Using UPET 0.3.1 and PET-OMat-S, the change in volume per atom and distance to the site's neighbours were calculated for 14 point defects in crystals that contain arsenic. The results are tabulated below.

| crystal | crystal structure | defect | change in volume (%) | mean distance to neighbours (Å) |
|---|---|---|---|---|
| In7Sb5As2 | R3m | 14.3% Pb | 2.73 | 2.87 |
| Al4Sb3As | I-42m | 6.25% Pb | 2.10 | 2.91 |
| Al4AsP3 | Amm2 | 6.25% Pb | 1.93 | 2.66 |
| GaInAsP | P3m1 | Pb-doped, cell of 32 atoms | 1.07 | 2.70 |
| In2SbAs | P3m1 | Bi-doped, cell of 36 atoms | 0.53 | 2.90 |
| In2Pt10AsP | Pmmm | 5% Ga | 0.46 | 2.88 |
| CdAs2O6 | P-31m | Ge-doped, cell of 27 atoms | 0.30 | 1.91 |
| GaInSbAs | Pmm2 | 12.5% Cd, −1.5% biaxial strain in the (001) plane | 0.29 | 2.72 |
| InAs | Imm2 | Cd-doped, +2.25% biaxial strain in the (110) plane, cell of 32 atoms | −0.23 | 2.70 |
| Ga2InSbAs2 | Imm2 | 10% Si, −1% biaxial strain in the (001) plane | −0.24 | 2.47 |
| GaIn2As3 | I-4m2 | 10% Cd | −0.30 | 2.65 |
| CdSnAs2 | I-42d | 25% Al | −1.46 | 2.54 |
| BeSnAs2 | I-42d | Al-doped, cell of 32 atoms | −1.59 | 2.50 |
| Al2AsP | P3m1 | N-doped, cell of 48 atoms | −2.54 | 2.06 |

Crystals with a larger distance to the site's neighbours tend to have a larger change in volume per atom as well, although the trend is not without exceptions. The trend does not hold for GaIn2As3 with 10% Cd and Ge-doped CdAs2O6. Although the distance to the site's neighbours of GaIn2As3 with 10% Cd is larger (2.65 Å compared with 1.91 Å), its change in volume per atom of −0.30 % is smaller than the 0.30 % of Ge-doped CdAs2O6. A second departure is seen for In2Pt10AsP with 5% Ga relative to Al4AsP3 with 6.25% Pb: the distance to the site's neighbours of In2Pt10AsP with 5% Ga is larger, 2.88 Å versus 2.66 Å, whereas its change in volume per atom is smaller, 0.46 % versus 1.93 %.